Values of minimum direct gaps in crystals with the zinc-blende structure

This table covers 13 crystals with the zinc-blende structure. Their minimum direct gaps were obtained from calculations with G0W0@LDA in ABINIT. The geometries used here come from an earlier relaxation with PBEsol. The mean atomic mass is not a calculated result but follows directly from the chemical formula.

| crystal | minimum direct gap (eV) | mean atomic mass (u) |
|---|---|---|
| AlAs | 2.5 | 50.95 |
| AlP | 4.0 | 28.98 |
| CdS | 2.1 | 72.23 |
| SiC | 5.7 | 20.05 |
| CdTe | 1.4 | 120.00 |
| BeSe | 5.6 | 43.99 |
| GaP | 2.7 | 50.35 |
| MgTe | 3.6 | 75.95 |
| SiGe | 2.3 | 50.36 |
| AgCl | 2.7 | 71.66 |
| SnC | 1.5 | 65.36 |
| BeS | 7.3 | 20.54 |
| BeTe | 4.7 | 68.31 |

The minimum direct gap ranges from 1.4 eV for CdTe to 7.3 eV for BeS. In most pairs of crystals, the one whose mean atomic mass is higher has the smaller minimum direct gap. One departure from the trend concerns MgTe and SiGe. The mean atomic mass is 75.95 u for MgTe and 50.36 u for SiGe, while the minimum direct gap is 3.6 eV and 2.3 eV respectively, so the minimum direct gap of MgTe is larger. The minimum direct gap decreases steadily down the group in the series BeS 7.3 eV, BeSe 5.6 eV, BeTe 4.7 eV.